For 8 crystals that contain niobium, the maximum zone-centre phonon frequency without LO shift and elastic constant C11 given below were calculated with PET-OMat-S using UPET 0.3.1.

| crystal | structure | max. phonon at Γ, no LO shift (cm⁻¹) | C11 (GPa) |
|---|---|---|---|
| Ta2NbN3 | P6_3/mmc | 540.9 | 495.92 |
| Hf2NbCN2 | P-3m1 | 621.6 | 451.41 |
| TiNb3N4 | R-3m | 521.6 | 401.27 |
| ZrNb4N5 | R-3m | 509.4 | 380.25 |
| NbSi3N4 | Pm-3m | 481.8 | 305.95 |
| NbVSiN | R3m | 561.6 | 202.68 |
| NbSnH4 | R-3m | 1576.6 | 185.96 |
| Nb2BiAsS4 | P-3m1 | 414.0 | 144.79 |

The highest elastic constant C11 belongs to Ta2NbN3, at 495.92 GPa. The lowest belongs to Nb2BiAsS4, at 144.79 GPa. No clear link between maximum zone-centre phonon frequency without LO shift and elastic constant C11 can be seen in these values. Whether every crystal listed here can actually be made is not settled by these calculations, and some are purely hypothetical.